For 11 crystals with the fluorite structure, we calculated the band gap and lattice parameter a with MS2, using GPAW. The results are collected in the table. You do not need a calculation for the mean atomic mass: it is determined by the formula alone.

```
crystal  band gap (eV)  mean atomic mass (u)  a (Å)
HgF2              1.24                  79.5   5.56
SrF2              7.25                  41.9   5.81
MgH2              0.00                   8.8   4.71
BaF2              7.07                  58.4   6.23
CaF2              7.60                  26.0   5.46
HfO2              4.00                  70.2   5.05
ZrS2              0.17                  51.8   6.25
TiSi2             0.00                  34.7   5.94
CdF2              3.33                  50.1   5.39
GeF2              3.89                  36.9   5.43
RuSi2             0.00                  52.4   5.66
```

The largest lattice parameter a in the table belongs to ZrS2 and the smallest lattice parameter a to MgH2. In this table, the lattice parameter a and the mean atomic mass show no clear relation. Look at the series CaF2 5.46 Å, SrF2 5.81 Å, BaF2 6.23 Å. One element goes down its group from left to right, and the lattice parameter a increases every time.